## Point defects in crystals that contain bromine and their defect formation energy and maximum gap near the Fermi level

We tabulate the defect formation energy and maximum gap near the Fermi level for 17 point defects in crystals that contain bromine. Every entry was calculated. The method is PBEsol, and the program is VASP 6.6.1.

```json
[
  {"crystal": "InBr", "crystal structure": "Cmcm", "defect": "In vacancy, cell of 23 atoms", "defect formation energy (eV)": -0.8, "max. gap near the Fermi level (eV)": 1.0},
  {"crystal": "CsBr", "crystal structure": "rock salt", "defect": "Cs vacancy, cell of 31 atoms", "defect formation energy (eV)": 1.1, "max. gap near the Fermi level (eV)": 4.4},
  {"crystal": "K4Br3Cl", "crystal structure": "Im-3m", "defect": "K interstitial, cell of 33 atoms", "defect formation energy (eV)": 2.8, "max. gap near the Fermi level (eV)": 4.0},
  {"crystal": "K4Br2O", "crystal structure": "I4/mmm", "defect": "K interstitial, cell of 36 atoms", "defect formation energy (eV)": 1.1, "max. gap near the Fermi level (eV)": 0.9},
  {"crystal": "NaAgBrCl", "crystal structure": "R3m", "defect": "Br-on-Cl antisite, cell of 28 atoms", "defect formation energy (eV)": 0.2, "max. gap near the Fermi level (eV)": 2.1},
  {"crystal": "InBiBr6", "crystal structure": "–", "defect": "Bi-on-In antisite, sheet, cell of 32 atoms", "defect formation energy (eV)": 0.3, "max. gap near the Fermi level (eV)": 3.0},
  {"crystal": "La2I3Br3", "crystal structure": "P-6", "defect": "Br-on-I antisite, cell of 24 atoms", "defect formation energy (eV)": -0.5, "max. gap near the Fermi level (eV)": 2.6},
  {"crystal": "AgBr", "crystal structure": "rock salt", "defect": "Ag interstitial, cell of 33 atoms", "defect formation energy (eV)": 1.7, "max. gap near the Fermi level (eV)": 0.3},
  {"crystal": "Na4Br3Cl", "crystal structure": "P4/mmm", "defect": "Xe interstitial, +1% biaxial strain in the (001) plane, cell of 33 atoms", "defect formation energy (eV)": 2.5, "max. gap near the Fermi level (eV)": 3.6},
  {"crystal": "Bi2BrClO2", "crystal structure": "–", "defect": "Br-on-Cl antisite, sheet, cell of 24 atoms", "defect formation energy (eV)": 0.2, "max. gap near the Fermi level (eV)": 2.6},
  {"crystal": "Li8P2BrCl", "crystal structure": "P2/m", "defect": "Cl-on-P antisite (site 2 of 2), cell of 24 atoms", "defect formation energy (eV)": 0.0, "max. gap near the Fermi level (eV)": 0.9},
  {"crystal": "Pb2BrClF2", "crystal structure": "P4mm", "defect": "Pb-on-Br antisite, cell of 24 atoms", "defect formation energy (eV)": 4.5, "max. gap near the Fermi level (eV)": 1.7},
  {"crystal": "Li3BrO", "crystal structure": "Pm-3m", "defect": "O vacancy, cell of 39 atoms", "defect formation energy (eV)": 6.5, "max. gap near the Fermi level (eV)": 2.6},
  {"crystal": "CsGeBr3", "crystal structure": "R3m", "defect": "Br vacancy, cell of 34 atoms", "defect formation energy (eV)": 2.7, "max. gap near the Fermi level (eV)": 0.5},
  {"crystal": "Li5BrCl4", "crystal structure": "Immm", "defect": "Cl interstitial, cell of 31 atoms", "defect formation energy (eV)": 2.1, "max. gap near the Fermi level (eV)": 4.0},
  {"crystal": "Cs2IBr", "crystal structure": "I4/mmm", "defect": "Br vacancy, −0.8% biaxial strain in the (001) plane, cell of 31 atoms", "defect formation energy (eV)": 4.1, "max. gap near the Fermi level (eV)": 3.5},
  {"crystal": "Sr2H2BrCl", "crystal structure": "P4mm", "defect": "Br-on-Cl antisite, cell of 24 atoms", "defect formation energy (eV)": 0.4, "max. gap near the Fermi level (eV)": 3.5}
]
```

The maximum gap near the Fermi level ranges from 0.3 eV to 4.4 eV. The low end is the Ag interstitial in AgBr. The high end is the Cs vacancy in CsBr. In this table, the defect formation energy and the maximum gap near the Fermi level show no clear relation.